Calculated minimum direct gaps for crystals that contain tellurium

Below are minimum direct gaps of 6 crystals that contain tellurium. They come from vdW-DF-cx calculations run in Quantum ESPRESSO. Before these calculations, the structures had been relaxed with r2SCAN+D3(BJ). The formula of each crystal fixes its mean atomic mass. The calculations play no part in it.

```
crystal      structure  mean atomic mass (u)  minimum direct gap (eV)
Al8Te2Se3S3         Cm                 50.26                      1.2
Al8Te4Se3S        P3m1                 62.20                      1.1
W2TeSe3           P3m1                122.03                      1.1
Bi2TeSe2          R-3m                140.70                      0.7
Sb2TeSe2           R3m                105.81                      0.5
BiTe2             C2/m                154.73                      0.3
```

Al8Te2Se3S3 has the largest minimum direct gap in the table, at 1.2 eV. BiTe2 has the smallest, at 0.3 eV. Where the minimum direct gap is larger, the mean atomic mass is usually lower. W2TeSe3 and Sb2TeSe2 go against the tendency. The minimum direct gap is larger for W2TeSe3, at 1.1 eV against 0.5 eV. Its mean atomic mass is still higher, at 122.03 u against 105.81 u.